This table presents the minimum direct gap, minimum optical phonon frequency and electronic permittivity of 13 crystals of space group C2/m. The values were computed with r2SCAN using the unnamed code. The mean atomic mass given in the table is derived from the composition rather than from the calculations.

```
crystal    minimum direct gap (eV)  min. optical phonon at Γ (cm⁻¹)  mean atomic mass (u)  electronic relative permittivity
Si3GeO8                       4.90                           215.52                 23.74                              3.43
ScAlN2                        1.61                           180.30                 24.99                              7.16
SrC2                          3.02                            63.27                 37.21                              3.36
MgP2O6                        6.13                          -311.60                 20.25                              2.66
Na2CO3                        4.88                           -57.90                 17.66                              2.27
CrPb2O5                       2.17                            39.98                 68.30                              4.92
Li2CO3                        5.49                          -129.18                 12.31                              2.52
TiSi3O8                       2.21                           143.98                 21.68                              4.20
LaMg2TaO6                     3.77                          -114.41                 46.45                              3.87
Sc2O3                         4.50                           104.28                 27.58                              4.28
Y2ScAu3O6                     2.76                           -39.61                 75.81                              5.56
Pb2SO5                        3.71                            35.80                 65.81                              3.81
Ba2LaTaO6                     4.24                            62.25                 69.05                              4.31
```

Of all the entries, ScAlN2 shows the highest electronic permittivity (7.16) and Na2CO3 the lowest (2.27). A larger minimum direct gap is usually accompanied by a lower electronic permittivity in this table.

Not every pair follows the trend. Sc2O3, whose minimum direct gap is larger than that of SrC2 (4.50 eV versus 3.02 eV), has an electronic permittivity of 4.28, which is higher than the 3.36 found for SrC2. The same irregularity appears in the comparison of MgP2O6 with Na2CO3, where MgP2O6 combines the larger minimum direct gap (6.13 eV, against 4.88 eV) with an electronic permittivity that is higher (2.66, against 2.27). Splitting the table into the 3 crystals that contain scandium and the remainder gives mean electronic permittivities of 5.67 and 3.54, respectively. A phonon frequency shown as negative in the table is in fact imaginary, and the occurrence of such a frequency means that this form of the structure is not stable.